# Mercury-doped crystals compared by density of states near the Fermi level and substitution energy

Using VASP with PBEsol, we computed the density of states near the Fermi level and substitution energy of 13 mercury-doped crystals. The table summarizes the results.

| crystal | crystal structure | defect | DOS within 0.4 eV of the Fermi level (states/eV per atom) | substitution energy (eV) |
|---|---|---|---|---|
| YZn | CsCl type | Hg-doped, cell of 32 atoms | 0.901 | −0.515 |
| Ga4FeCo3 | P4/mmm | Hg-doped, cell of 32 atoms | 0.697 | 2.277 |
| GaCuSn2O6 | R3 | Hg-doped, cell of 40 atoms | 0.552 | 3.455 |
| Ta2Al5Ag | P4/mmm | Hg-doped, cell of 32 atoms | 0.550 | 1.158 |
| InNi | P6/mmm | Hg-doped, cell of 36 atoms | 0.548 | 0.723 |
| InMo6As | Pm-3 | Hg-doped, cell of 32 atoms | 0.523 | 0.598 |
| Ga3AlAs4 | Pm-3m | Hg-doped, cell of 32 atoms | 0.501 | 1.043 |
| In2CuAu3 | P4mm | Hg-doped, cell of 24 atoms | 0.299 | 0.532 |
| AlAgTe2 | P3m1 | Hg-doped, cell of 36 atoms | 0.217 | 0.185 |
| TaNbAl6 | C2/m | Hg-doped, cell of 48 atoms | 0.190 | 1.231 |
| In2AsN | R3m | Hg-doped, cell of 28 atoms | 0.182 | 1.085 |
| AlBSb2 | R3m | Hg-doped, cell of 28 atoms | 0.162 | 0.554 |
| GaIn2SbAs2 | P3m1 | Hg-doped, cell of 24 atoms | 0.142 | 0.645 |

In this set, the substitution energy is highest for Hg-doped GaCuSn2O6 (3.455 eV) and lowest for Hg-doped YZn (−0.515 eV). Here the substitution energy does not follow the density of states near the Fermi level in any obvious way. Hg-doped GaCuSn2O6 and Hg-doped Ta2Al5Ag have nearly the same density of states near the Fermi level (0.552 states/eV per atom and 0.550 states/eV per atom) but clearly different substitution energies (3.455 eV and 1.158 eV). Averaged over the 4 entries that contain gallium, the substitution energy is 1.855 eV. For the rest it is 0.617 eV. For the defect energies, atoms are exchanged with the pure elements, and every defect is neutral.